**Calculated net spin moment per atom and density of states near the Fermi level for crystals of space group P4/mmm**

Here we collect 17 crystals of space group P4/mmm and list their net spin moment per atom and density of states near the Fermi level. All values were calculated with LAK, using VASP. Keep in mind that the structures were not relaxed with the same method: the relaxation was done with PBEsol.

```
crystal    net moment per atom (μB)  DOS within 0.2 eV of the Fermi level (states/eV per atom)
Fe2CoNi                        2.15                                                      0.896
LaMg2Mn                        1.04                                                      0.851
MnCoNi6                        1.29                                                      0.777
LaMnAl2                        0.80                                                      0.638
CoNi                           1.29                                                      0.606
Sr2CrCoO6                      0.46                                                      0.519
Mn3Zn4Fe                       1.58                                                      0.501
TiCrCN                         0.57                                                      0.335
MnFe4Co3                       2.46                                                      0.322
Ir2Pb2O5                       0.23                                                      0.300
Sr2Ir2O5                       0.23                                                      0.294
La2HfMnO6                      0.43                                                      0.282
Sr2FeCoO6                      0.64                                                      0.282
HfVCu2O4                       0.35                                                      0.245
MgFeO2                         0.88                                                      0.225
Na2HfVO4                       0.31                                                      0.223
Sr2TiRuO6                      0.20                                                      0.118
```

- On the whole, density of states near the Fermi level and net spin moment per atom move in the same direction here. Crystals with a higher density of states near the Fermi level mostly show a larger net spin moment per atom.
- LaMg2Mn and MnFe4Co3 run against this: LaMg2Mn has the higher density of states near the Fermi level (0.851 states/eV per atom against 0.322 states/eV per atom), yet its net spin moment per atom is smaller (1.04 μB against 2.46 μB).
- Averaged over the 3 crystals that contain nickel, the density of states near the Fermi level is 0.760 states/eV per atom, compared with 0.367 states/eV per atom for the remaining ones.

Keep in mind that such calculations say nothing about whether every one of these crystals can actually be made, and some are known only on paper.